## Calculation of band gap and mean nearest-neighbour distance for films with (001) faces that contain oxygen

Calculations were carried out with VASP at the PBEsol level for 15 films with (001) faces that contain oxygen. The band gap and mean nearest-neighbour distance obtained are listed below.

```
crystal        crystal structure                     film  band gap (eV)  mean nearest-neighbour distance (Å)
Zn2Cd3O5(001)                  –  12 Å, Zn at the surface           0.00                               2.1856
TiO2(001)               I4_1/amd                   14.3 Å           1.39                               1.9295
Ti3O5(001)                  Cmcm                   14.9 Å           0.00                               1.8982
WO2(001)                  rutile                    4.0 Å           0.00                               1.9474
TeO2(001)               P4_32_12                    9.3 Å           2.40                               1.8944
Ti2NbWO8(001)               Immm                    6.8 Å           0.00                               1.9126
LiGaO2(001)             I4_1/amd                    4.3 Å           0.87                               1.9911
MgFeNiO3(001)                  –  13 Å, Ni at the surface           0.00                               2.0840
ZrTiO4(001)                 C2/m                   21.7 Å           2.61                               1.9306
CaO(001)               rock salt                    9.6 Å           2.99                               2.3379
Ni3S2O(001)                    –   14 Å, O at the surface           0.00                               2.0890
MgSnO3(001)                 C2/m                   12.0 Å           2.08                               1.9654
MgNb2O5(001)                Cmcm                    9.8 Å           0.48                               1.9230
BeO(001)                P4_2/mnm                    4.0 Å           4.78                               1.5771
TaInO4(001)                    –    8 Å, O at the surface           2.58                               1.9357
```

A pair with closely matching mean nearest-neighbour distances is formed by Ti2NbWO8(001) (1.9126 Å) and TaInO4(001) (1.9357 Å). Their band gaps are nevertheless clearly apart, at 0.00 eV and 2.58 eV. No clear relation between the mean nearest-neighbour distance and the band gap is apparent in this table.